For 12 crystals that contain boron, the volume per atom and density were calculated with PBE, using VASP. The table collects the results. Mean atomic masses are given by the formula of each crystal and are not results of the calculations.

<table>
<tr><th>crystal</th><th>structure</th><th>volume per atom (Å³)</th><th>mean atomic mass (u)</th><th>density (g/cm³)</th></tr>
<tr><td>SiB6</td><td>P-62m</td><td>9.62</td><td>13</td><td>2.3</td></tr>
<tr><td>Nb3BN2</td><td>P6/mmm</td><td>13.17</td><td>53</td><td>6.7</td></tr>
<tr><td>Be7B</td><td>P-43m</td><td>14.10</td><td>9</td><td>1.1</td></tr>
<tr><td>ZrAl3B3N</td><td>Cmmm</td><td>17.66</td><td>27</td><td>2.6</td></tr>
<tr><td>K2SiB2</td><td>P6/mmm</td><td>19.20</td><td>26</td><td>2.2</td></tr>
<tr><td>In2B</td><td>I4/mmm</td><td>19.72</td><td>80</td><td>6.7</td></tr>
<tr><td>HfB</td><td>P6/mmm</td><td>22.50</td><td>95</td><td>7.0</td></tr>
<tr><td>Ga2BSb3</td><td>P-6m2</td><td>22.66</td><td>86</td><td>6.3</td></tr>
<tr><td>Pr2B</td><td>P6_3/mmc</td><td>23.40</td><td>98</td><td>6.9</td></tr>
<tr><td>Al3BSb2</td><td>Imm2</td><td>23.56</td><td>56</td><td>3.9</td></tr>
<tr><td>KRuB</td><td>P4/mmm</td><td>23.71</td><td>50</td><td>3.5</td></tr>
<tr><td>CsB</td><td>WC type</td><td>38.10</td><td>72</td><td>3.1</td></tr>
</table>

The highest density belongs to HfB (7.0 g/cm³), the lowest density to Be7B (1.1 g/cm³). In general, the mean atomic mass is higher where the density is higher, though not in every case. The tendency does not hold for Nb3BN2 and CsB. The density of Nb3BN2 is higher (6.7 g/cm³ against 3.1 g/cm³), but its mean atomic mass is lower (53 u against 72 u). Why is CsB the less dense crystal despite its heavier atoms? Its atoms take up more room, 38.10 Å³ per atom compared with 13.17 Å³ for Nb3BN2. Since density is mean atomic mass divided by volume per atom, this accounts for the difference.

Volumes from PBE tend to be slightly too large, which makes the densities slightly too low.